Calculations with PET-OMat-S in UPET 0.3.1 gave elastic constant C11, longitudinal speed of sound, elastic constant C13 and density for 15 crystals of two elements, as tabulated below.

```
crystal  structure  C11 (GPa)  longitudinal speed of sound (km/s)  C13 (GPa)  density (g/cm³)
MoB2        P6/mmm        572                                 8.1     214.93            7.397
PtRu4        P-3m1        496                                 5.5     166.57           14.066
CoNi3         R-3m        358                                 6.0     103.91            9.057
Co7Ir        P-6m2        344                                 5.4      92.83           10.906
NiPd         P-3m1        254                                 4.9     124.58           10.324
AlRh          P3m1        231                                 5.4      80.55            7.463
Mn4Pt5      I4/mmm        203                                 3.8     115.99           14.606
Si9C           I-4        177                                 8.8      66.11            2.459
Al2Pt       I4/mcm        168                                 4.6      81.31            8.408
FeSe     NiAs type        133                                 4.4      79.15            6.657
In2S3         R-3c        112                                 4.6      45.64            4.719
Th2Ag       I4/mcm         93                                 2.9      49.26           11.198
Tl2Pt       I4/mcm         88                                 2.4      30.74           14.205
GeO2           R32         50                                 4.6      39.85            2.990
SiSe2        I-42d         38                                 3.1      17.28            3.701
```

The table shows a tendency for longitudinal speed of sound to be higher where elastic constant C11 is higher. Compare Co7Ir and Si9C: Co7Ir has the higher elastic constant C11 (344 GPa, 177 GPa), yet its longitudinal speed of sound of 5.4 km/s is lower than that of Si9C, 8.8 km/s. Longitudinal speed of sound is highest for Si9C (8.8 km/s) and lowest for Tl2Pt (2.4 km/s).